# Crystals that contain oxygen: band gaps

Using CP2K 2026.2 with optB88-vdW, the band gaps were calculated for 12 crystals that contain oxygen. The table below shows what came out. The crystal structures used here were relaxed beforehand with a different method, rev-vdW-DF2. The mean atomic mass is given for reference. It follows from the formula and is not something the calculations produce.

```
crystal,structure,band gap (eV),mean atomic mass (u)
PbO,Pbcm,2.05,112
InPO3,R3m,0.90,39
SrO,rock salt,3.31,52
AgPb4ClO4,P4/n,2.15,104
BaO,rock salt,2.00,77
WSeO,P-6m2,0.00,93
MgGeO2,P4mm,1.29,32
WMoO6,Pm,1.26,47
SnO,Pbcm,1.79,67
InAgO,Pma2,0.00,80
GeO,Pbcm,2.33,44
SnO,P4/nmm,0.26,67
```

Consider the series GeO 2.33 eV, SnO (Pbcm) 1.79 eV, PbO 2.05 eV. Only one element changes here, each time to the next one down the same group. The band gap does not move steadily in one direction along the series. The mean atomic mass and the band gap show no clear connection in these results.